Calculated longitudinal speed of sound and formation energy for crystals that contain arsenic

For 9 crystals that contain arsenic I calculated the longitudinal speed of sound and formation energy with LDA, using CP2K 2026.2, and collected the results below.

```
crystal      structure  longitudinal speed of sound (km/s)  formation energy (eV/atom)
Al4Bi2SbAs       P-42m                               4.244                      -0.138
Ca3AsCl3         Pm-3m                               5.509                      -2.209
Al3BiSbAs         P3m1                               4.469                      -0.184
As3P              R-3m                               4.771                       0.022
Al3Sb2As          Imm2                               5.072                      -0.281
Al2Ga2Sb3As        R3m                               4.651                      -0.214
InSbAsN           P3m1                               4.152                       0.262
InAs         rock salt                               4.124                      -0.075
Ga3InAsN3           Cm                               5.784                      -0.275
```

Crystals with a higher longitudinal speed of sound mostly have a lower formation energy, though not in every case. This does not hold for As3P and Al4Bi2SbAs, though: the longitudinal speed of sound of As3P is higher (4.771 km/s compared with 4.244 km/s), yet its formation energy is higher than that of Al4Bi2SbAs (0.022 eV/atom compared with -0.138 eV/atom). The highest formation energy belongs to InSbAsN (0.262 eV/atom), the lowest to Ca3AsCl3 (-2.209 eV/atom).